Calculated Fermi velocity, volume per atom and density of states near the Fermi level for crystals of space group P6_3/mmc

For 7 crystals of space group P6_3/mmc, the Fermi velocity, volume per atom and density of states near the Fermi level given here were computed at the LDA level using SIESTA 5.4.2.

\begin{tabular}{lrrr}
\hline
crystal & mean Fermi velocity (×10⁵ m/s) & volume per atom (Å³) & DOS within 0.2 eV of the Fermi level (states/eV per atom) \\
\hline
Al & 13.0 & 15.8 & 0.40 \\
NiSi & 7.1 & 14.7 & 0.48 \\
CoGe & 3.4 & 15.4 & 0.91 \\
TaAs & 4.9 & 20.9 & 0.52 \\
InC & 6.5 & 15.8 & 0.47 \\
TaGe & 4.3 & 21.0 & 0.80 \\
NbC & 5.9 & 12.8 & 0.45 \\
\hline
\end{tabular}

The highest Fermi velocity in the table belongs to Al (13.0 ×10⁵ m/s), and the lowest to CoGe (3.4 ×10⁵ m/s). In general, the Fermi velocity falls as the density of states near the Fermi level rises, though not in every case. NiSi and NbC run counter to this tendency. NiSi has the higher density of states near the Fermi level of the two, 0.48 states/eV per atom against 0.45 states/eV per atom, but a higher Fermi velocity, 7.1 ×10⁵ m/s against 5.9 ×10⁵ m/s.